The table below lists the bulk modulus and elastic constant C33 of 12 crystals that contain barium, all calculated with PET-OMat-S in UPET.

```
crystal     structure  bulk modulus (GPa)  C33 (GPa)
BaNiIr2           R3m                  88        129
BaMoB2O6          R-3                  96         97
BaFe2AsP         I4mm                  79        128
BaTaAl4Au4       P4mm                  81        100
BaSi2           P-3m1                  49         58
BaZrPI            R3m                  41         62
BaCoCuAs2       I-4m2                  58         65
BaSrPt2P2       P-3m1                  80        104
BaHfTi2O6      P4/mmm                 166        320
BaSnP2O8        P-3m1                  68         78
Ba2Pd4Bi3P       P4mm                  49         58
Ba3NaP       P6_3/mmc                  10         30
```

The elastic constants C33 and bulk moduli broadly follow each other: where the elastic constant C33 is higher, the bulk modulus is mostly higher too. A case that does not fit is the comparison of BaFe2AsP (elastic constant C33 128 GPa, bulk modulus 79 GPa) with BaMoB2O6 (elastic constant C33 97 GPa, bulk modulus 96 GPa), where the higher elastic constant C33 is accompanied by a lower bulk modulus. The bulk moduli range from 10 GPa for Ba3NaP to 166 GPa for BaHfTi2O6.